**Worked example: density of states near the Fermi level, lattice parameter a and Fermi velocity of crystals of the WC type**

In this example, 9 crystals of the WC type are compared. Their density of states near the Fermi level, lattice parameter a and Fermi velocity were calculated with RPBE, using SIESTA.

```
crystal  DOS within 0.2 eV of the Fermi level (states/eV per atom)   a (Å)  mean Fermi velocity (×10⁵ m/s)
TaP                                                           0.15  3.3367                           4.141
MoC                                                           0.22  2.9267                           5.448
AlCu                                                          0.23  2.7901                           8.906
SiC                                                           0.29  2.8903                          10.857
InAg                                                          0.31  3.2785                          11.233
HfN                                                           0.81  3.1193                           3.300
CoAg                                                          0.98  2.7553                           3.472
AgRu                                                          1.02  2.7793                           4.101
AgIr                                                          1.22  2.7718                           2.906
```

The largest lattice parameter a in the table is found for TaP (3.3367 Å), and the smallest lattice parameter a for CoAg (2.7553 Å). As a rule, crystals with a higher density of states near the Fermi level are seen to have a smaller lattice parameter a, although there are exceptions. The trend does not hold everywhere. Compared with AlCu, HfN has a higher density of states near the Fermi level (0.81 states/eV per atom against 0.23 states/eV per atom), but its lattice parameter a is larger (3.1193 Å against 2.7901 Å).